The following values are calculated, not measured: mean nearest-neighbour distances for 18 crystals of space group P-4m2 that contain selenium, obtained with PET-OMAD-S in UPET 0.3.1. For clarity, the mean atomic mass is derived from the formula and is not a calculated result.

| crystal | mean nearest-neighbour distance (Å) | mean atomic mass (u) |
|---|---|---|
| Zn2SeO | 2.13 | 56.4 |
| MgBeSe2 | 2.34 | 47.8 |
| Zn2SeS | 2.36 | 60.4 |
| AlCuSe2 | 2.39 | 62.1 |
| InCuSe2 | 2.45 | 84.1 |
| Zn6Te3SeS2 | 2.45 | 76.5 |
| Mg2SeS | 2.49 | 39.9 |
| ZnCdSe2 | 2.50 | 83.9 |
| Zn6Te4SeS | 2.52 | 84.5 |
| Cd2SeS | 2.56 | 84.0 |
| Cd4Se3S | 2.60 | 89.8 |
| ZrTiSe4 | 2.60 | 75.8 |
| ZrHfSe4 | 2.65 | 97.6 |
| Hg2TeSe | 2.71 | 151.9 |
| Mg4Te3Se | 2.71 | 69.9 |
| CdPbSe2 | 2.72 | 119.4 |
| Ca4Te3Se | 2.95 | 77.8 |
| Pb2TeSe | 2.97 | 155.2 |

The mean nearest-neighbour distance ranges from 2.13 Å for Zn2SeO to 2.97 Å for Pb2TeSe. On the whole, the mean atomic mass follows the mean nearest-neighbour distance: where the mean nearest-neighbour distance is larger, the mean atomic mass is usually higher too. This does not hold for Mg4Te3Se and InCuSe2. Although the mean nearest-neighbour distance of Mg4Te3Se is larger (2.71 Å compared with 2.45 Å), its mean atomic mass is lower (69.9 u compared with 84.1 u). Mg4Te3Se and CdPbSe2 are practically equal in mean nearest-neighbour distance (2.71 Å, 2.72 Å) yet differ clearly in mean atomic mass (69.9 u, 119.4 u).